For 9 point defects in crystals that contain selenium, distance to the site's neighbours and change in volume per atom were computed. The method was rSCAN, and the program was VASP. The table shows the results.

```
crystal      crystal structure                      defect  mean distance to neighbours (Å)  change in volume (%)
Cu2SeO                   P-4m2                       25% F                             2.09                  2.07
PdSe2                     Pa-3  As-doped, cell of 24 atoms                             2.51                 -0.57
CdSe                  wurtzite   S-doped, cell of 36 atoms                             2.57                 -0.71
Li4SeS                    R-3m                      25% As                             2.59                  2.78
GaInSe2                 P4/mmm                      25% Si                             2.77                 -0.36
MgCd6Te6Se                  Cm                    16.7% In                             2.83                  2.27
PbSe2                   I4/mcm                       25% V                             2.84                 -7.89
Cd4Te3Se                 P-43m  Bi-doped, cell of 32 atoms                             2.85                  1.55
Mg3PbTe2Se2                R3m  Ag-doped, cell of 32 atoms                             2.91                  0.03
```

- Li4SeS with 25% As has the largest change in volume per atom in the table, 2.78 %. The smallest change in volume per atom belongs to PbSe2 with 25% V, with -7.89 %.
- The distance to the site's neighbours and the change in volume per atom show no clear relation in this table.
- For PbSe2 with 25% V and Bi-doped Cd4Te3Se, the distance to the site's neighbours is close: 2.84 Å and 2.85 Å. The change in volume per atom, however, is -7.89 % for PbSe2 with 25% V and 1.55 % for Bi-doped Cd4Te3Se.